Table of band gap, volume per atom and density for crystals of space group Pmn2_1 that contain oxygen

The band gap, volume per atom and density of 10 crystals of space group Pmn2_1 that contain oxygen are tabulated below. I obtained them from calculations with WC, carried out in SIESTA. I derived the mean atomic mass from each formula. It is not an output of the calculations.

```
crystal,band gap (eV),volume per atom (Å³),density (g/cm³),mean atomic mass (u)
FeHO2,0.00,6.822,5.41,22
AlHO2,6.06,6.980,3.57,15
InHO2,1.82,10.042,6.11,37
GeSnO4,0.39,11.107,6.36,43
YHO2,4.99,11.240,4.50,30
HfWO4,0.00,11.836,9.97,71
TaVO5,1.57,12.896,5.74,45
TiWO5,0.57,13.128,5.63,45
HfWO5,0.76,14.180,7.40,63
WSnO5,0.79,14.356,6.32,55
```

I see a tendency for the mean atomic mass to follow the volume per atom: where the volume per atom is larger, the mean atomic mass is mostly higher too. I find that TiWO5 and HfWO4 break the tendency. TiWO5 has the larger volume per atom (13.128 Å³ to 11.836 Å³), while its mean atomic mass, 45 u, is lower than that of HfWO4, 71 u.

No crystal in the table exceeds WSnO5 in volume per atom (14.356 Å³), and none falls below FeHO2 (6.822 Å³). The 4 crystals that contain hydrogen have a mean volume per atom of 8.771 Å³. For the others the mean is 12.917 Å³.